The work function and mean nearest-neighbour distance of 15 films that contain silicon were obtained from rev-vdW-DF2 calculations run in CP2K, and the results are tabulated here.

| crystal | crystal structure | film | work function (eV) | mean nearest-neighbour distance (Å) |
|---|---|---|---|---|
| ZrTaWSi2Ge(100) | – | 8 Å, Zr at the surface | 3.335 | 2.677 |
| PtIrSi2(100) | Pmn2_1 | 3.5 Å | 4.863 | 2.404 |
| MoSi2(001) | – | 8 Å, Si at the surface | 4.637 | 2.572 |
| TaWSi2GeC(100) | – | 8 Å, C at the surface | 4.757 | 2.255 |
| AlMoSi(001) | – | 8 Å, Al at the surface | 3.592 | 2.601 |
| WSi2(001) | I4/mmm | 7.8 Å | 4.668 | 2.572 |
| Pt2Si(101) | I4/mmm | 13.1 Å | 5.234 | 2.425 |
| TaWSi2Ge2(100) | – | 8 Å, Ge at the surface | 4.507 | 2.612 |
| WSiGe(110) | I4mm | 13.8 Å | 4.642 | 2.577 |
| NbWSi2Ge2(100) | – | 12 Å, Ge at the surface | 4.653 | 2.629 |
| PdPtSi2(100) | Pmn2_1 | 8.8 Å | 5.038 | 2.405 |
| Nb3V2W3Si6Ge4(100) | – | 12 Å, V at the surface | 4.295 | 2.631 |
| Ti4PtSi2Ge(010) | – | 7 Å, Pt at the surface | 4.255 | 2.587 |
| Ti4Si2GePb(010) | – | 7 Å, Pb at the surface | 4.351 | 2.649 |
| Ti4PdSi2Ge(010) | – | 7 Å, Pd at the surface | 4.302 | 2.565 |

Where the work function was larger, the mean nearest-neighbour distance was usually smaller. One counterexample was NbWSi2Ge2(100), whose work function of 4.653 eV was larger than that of Ti4PdSi2Ge(010), at 4.302 eV. Its mean nearest-neighbour distance, 2.629 Å, was nevertheless larger than the 2.565 Å found for Ti4PdSi2Ge(010). A further exception was found for Ti4Si2GePb(010) and AlMoSi(001): Ti4Si2GePb(010) had the larger work function (4.351 eV against 3.592 eV), yet its mean nearest-neighbour distance was larger than that of AlMoSi(001) (2.649 Å against 2.601 Å). The largest mean nearest-neighbour distance in the table, 2.677 Å, was found for ZrTaWSi2Ge(100). The smallest, 2.255 Å, was found for TaWSi2GeC(100).